## Calculated density and mean nearest-neighbour distance of crystals that contain ruthenium

This entry covers 10 crystals that contain ruthenium. Their density and mean nearest-neighbour distance were calculated with revPBE, using Quantum ESPRESSO 7.5. The mean atomic mass needs no calculation. The formula fixes it.

| crystal | density (g/cm³) | mean atomic mass (u) | mean nearest-neighbour distance (Å) |
|---|---|---|---|
| TaRu (CsCl type) | 14.485 | 141 | 2.76 |
| RuTe2 (Pa-3) | 8.569 | 119 | 2.70 |
| CoRu2W (P-6m2) | 13.185 | 111 | 2.63 |
| NbRu (CsCl type) | 9.955 | 97 | 2.76 |
| CoRu2Mo (P-6m2) | 10.707 | 89 | 2.63 |
| NiRu2 (fluorite) | 9.675 | 87 | 2.44 |
| RuSe2 (Pa-3) | 7.882 | 86 | 2.50 |
| RuSi (CsCl type) | 8.411 | 65 | 2.55 |
| SrRu2PbO6 (Amm2) | 7.701 | 59 | 2.13 |
| RuS2 (Pa-3) | 6.025 | 55 | 2.27 |

In the series RuS2 2.27 Å, RuSe2 2.50 Å, RuTe2 2.70 Å, one element moves down its group of the periodic table. The mean nearest-neighbour distance rises at each step. A higher mean atomic mass usually goes with a larger mean nearest-neighbour distance here. This is a tendency, not a strict rule. NiRu2 and RuSi do not fit the tendency. The mean atomic mass is 87 u for NiRu2 and 65 u for RuSi. The mean nearest-neighbour distance is 2.44 Å for NiRu2 and 2.55 Å for RuSi, so the mean nearest-neighbour distance of NiRu2 is smaller.

revPBE tends to overestimate volumes slightly. The calculated densities are correspondingly slightly too low.